# Table of crystals of three elements with their minimum optical phonon frequency, mean nearest-neighbour distance and density

Here are 11 crystals of three elements with their minimum optical phonon frequency, mean nearest-neighbour distance and density. The values come from SevenNet-l3i5 calculations run in SevenNet.

```
crystal,min. optical phonon at Γ (cm⁻¹),mean nearest-neighbour distance (Å),density (g/cm³)
TiSiO4 (F-43m),30,1.66,1.85
KNa2Te3 (P-62m),27,3.20,3.51
NaZnAs (P4/nmm),75,2.77,4.32
ZrV3Si8 (Cm),-39,2.47,4.66
BaTiO3 (P4mm),-154,2.10,5.76
Mg2HgO3 (Immm),25,2.13,7.04
InFe6Si (R-3m),80,2.40,7.93
CdAg2Ge (Heusler),75,2.94,8.54
Ru2SiAs (Heusler),103,2.60,9.39
Hf2CN (R-3m),105,2.26,13.10
Ta2OsMo (Heusler),108,2.78,16.33
```

There is a general tendency for the density to be higher where the minimum optical phonon frequency is higher, with some exceptions. TiSiO4 and BaTiO3 go against it. The minimum optical phonon frequency of TiSiO4 is higher than that of BaTiO3 (30 cm⁻¹ and -154 cm⁻¹), but the density of TiSiO4 is lower: 1.85 g/cm³ compared with 5.76 g/cm³.

NaZnAs also goes against the trend when compared with Mg2HgO3. Its minimum optical phonon frequency is higher at 75 cm⁻¹ against 25 cm⁻¹, while its density is lower at 4.32 g/cm³ against 7.04 g/cm³. Taking the 3 crystals that contain oxygen as one group, their mean minimum optical phonon frequency is -33 cm⁻¹, while the other crystals average 67 cm⁻¹. At the top end for minimum optical phonon frequency is Ta2OsMo with 108 cm⁻¹. At the bottom is BaTiO3 with -154 cm⁻¹.

In the table, a frequency with a minus sign is an imaginary frequency. Where one shows up, the structure is not stable in the form it was computed in.